## Results for arsenic-doped crystals: density of states near the Fermi level, change in volume per atom and substitution energy

This table holds the calculated density of states near the Fermi level, change in volume per atom and substitution energy of 17 arsenic-doped crystals. The calculations were done in the unnamed code at the r2SCAN level.

| crystal | crystal structure | defect | DOS within 0.4 eV of the Fermi level (states/eV per atom) | change in volume (%) | substitution energy (eV) |
|---|---|---|---|---|---|
| La2Sb | I4/mmm | As-doped, cell of 30 atoms | 1.08 | −1.3 | −0.170 |
| Si3GeC2 | Cmc2_1 | As-doped, cell of 24 atoms | 0.17 | −0.4 | 0.253 |
| Si5Ge3C2 | Cm | As-doped, cell of 30 atoms | 0.11 | −0.4 | −0.003 |
| V3Ge | Pm-3n | As-doped, cell of 32 atoms | 1.15 | −0.2 | −0.627 |
| Ti2Si3Ge | P2 | As-doped, cell of 36 atoms | 0.32 | −0.1 | −0.375 |
| TaC | rock salt | As-doped, cell of 54 atoms | 0.27 | 0.1 | 5.185 |
| WSiGe | C2/m | As-doped, cell of 36 atoms | 0.17 | 0.2 | 0.388 |
| Ta2Si | Ibam | As-doped, −1% biaxial strain in the (100) plane, cell of 24 atoms | 0.53 | 0.2 | 0.997 |
| CaAu2Ge2 | I4/mmm | As-doped, cell of 25 atoms | 0.28 | 0.4 | −0.102 |
| W2MoSi6 | C2/m | As-doped, cell of 45 atoms | 0.11 | 0.5 | 1.191 |
| W3MoSi8 | Cmmm | As-doped, cell of 36 atoms | 0.12 | 0.6 | 1.305 |
| Si2Ge7Sn | R3m | As-doped, cell of 30 atoms | 0.14 | 0.7 | 0.665 |
| MoN | P6_3mc | As-doped, cell of 48 atoms | 0.39 | 0.9 | 4.691 |
| ZrPt3Si4 | Pm | As-doped, cell of 32 atoms | 0.43 | 1.0 | 0.163 |
| Sr3LaSi8 | R32 | As-doped, cell of 24 atoms | 0.32 | 1.3 | −0.305 |
| RhGe | P2_13 | As-doped, cell of 32 atoms | 0.25 | 1.4 | 0.451 |
| Si2GeC | P6_3mc | As-doped, cell of 32 atoms | 0.14 | 5.4 | −0.466 |

If you sort the crystals by change in volume per atom, the density of states near the Fermi level does not rise or fall in any clear pattern.